# Table of effective electron mass, band gap and effective hole mass for crystals that contain magnesium

Below are the effective electron mass, band gap and effective hole mass of 12 crystals that contain magnesium. They were calculated, not measured. The method was r2SCAN, and the program was VASP 6.6.1. The calculations used structures relaxed earlier with PBE. The mean atomic mass was taken from the formula. The calculations do not affect it.

```
crystal     structure  electron mass (mₑ)  band gap (eV)  mean atomic mass (u)  hole mass (mₑ)
MgBeO2             Cm                0.43           5.03                    16           1.208
Mg4ZnO5          C2/m                0.34           4.06                    24           1.259
Mg4SiSnO8        C2/m                0.35           3.58                    27           3.595
Mg2GeSnO6          R3                0.29           2.95                    34           2.267
MgZn4S5           R3m                0.21           2.70                    45           0.518
Mg2SiSnN4         I-4                0.27           2.49                    31           1.095
Mg5TeSe4        I-4m2                0.22           2.44                    57           0.748
Mg2Zn3O5         R-3m                0.28           2.27                    32           1.246
Mg3Zn5Te8          Pm                0.16           1.96                    89           0.414
MgZnRh4O8       F-43m                0.60           1.23                    45           2.244
MgZn2Cd3O6         Cm                0.16           0.73                    49           0.504
Mg3ZnSe2S2     I4/mmm                0.26           0.63                    45           0.427
```

No crystal in the table exceeds the effective hole mass of Mg4SiSnO8, which is 3.595 mₑ. None falls below that of Mg3Zn5Te8, which is 0.414 mₑ. In most pairs of crystals, the one with the larger effective hole mass also has the larger effective electron mass. Mg2GeSnO6 and MgBeO2 go against this tendency. Mg2GeSnO6 has the larger effective hole mass, 2.267 mₑ against 1.208 mₑ. Yet its effective electron mass is smaller, 0.29 mₑ against 0.43 mₑ.